# Table of mean nearest-neighbour distance, surface energy and density of states near the Fermi level, films with (110) faces

Calculated values of mean nearest-neighbour distance, surface energy and density of states near the Fermi level for 9 films with (110) faces follow. Method: PBEsol. Program: VASP 6.6.1.

<table>
<tr><th>crystal</th><th>crystal structure</th><th>film</th><th>mean nearest-neighbour distance (Å)</th><th>surface energy (J/m²)</th><th>DOS within 0.2 eV of the Fermi level (states/eV per atom)</th></tr>
<tr><td>AlGaAu(110)</td><td>P4mm</td><td>8.6 Å</td><td>2.602</td><td>0.8</td><td>0.33</td></tr>
<tr><td>LaMgAg2(110)</td><td>Heusler</td><td>5.0 Å</td><td>2.875</td><td>0.9</td><td>0.84</td></tr>
<tr><td>ZrAlC2(110)</td><td>P4/mmm</td><td>6.8 Å</td><td>2.165</td><td>1.3</td><td>0.58</td></tr>
<tr><td>YRh(110)</td><td>CsCl type</td><td>14.4 Å</td><td>2.865</td><td>1.4</td><td>0.65</td></tr>
<tr><td>Ta2VC3(110)</td><td>I4/mmm</td><td>8.7 Å</td><td>2.065</td><td>1.7</td><td>0.47</td></tr>
<tr><td>HfCu(110)</td><td>CsCl type</td><td>9.0 Å</td><td>2.637</td><td>1.9</td><td>1.19</td></tr>
<tr><td>TiAlCo2(110)</td><td>P4/mmm</td><td>6.2 Å</td><td>2.426</td><td>2.1</td><td>0.58</td></tr>
<tr><td>HfTaB2(110)</td><td>P4/mmm</td><td>4.7 Å</td><td>2.276</td><td>2.5</td><td>0.55</td></tr>
<tr><td>HfRu(110)</td><td>CsCl type</td><td>11.3 Å</td><td>2.718</td><td>2.6</td><td>0.60</td></tr>
</table>

Of all entries, HfCu(110) shows the highest density of states near the Fermi level (1.19 states/eV per atom) and AlGaAu(110) the lowest density of states near the Fermi level (0.33 states/eV per atom). Where the mean nearest-neighbour distance is larger, the density of states near the Fermi level is usually higher too.

One case against the trend: for AlGaAu(110) the mean nearest-neighbour distance is 2.602 Å and the density of states near the Fermi level is 0.33 states/eV per atom, for ZrAlC2(110) the mean nearest-neighbour distance is 2.165 Å and the density of states near the Fermi level is 0.58 states/eV per atom. The larger mean nearest-neighbour distance here comes with the lower density of states near the Fermi level. Averaged over the 3 crystals that contain aluminium, the density of states near the Fermi level is 0.50 states/eV per atom. Averaged over the others, it is 0.72 states/eV per atom.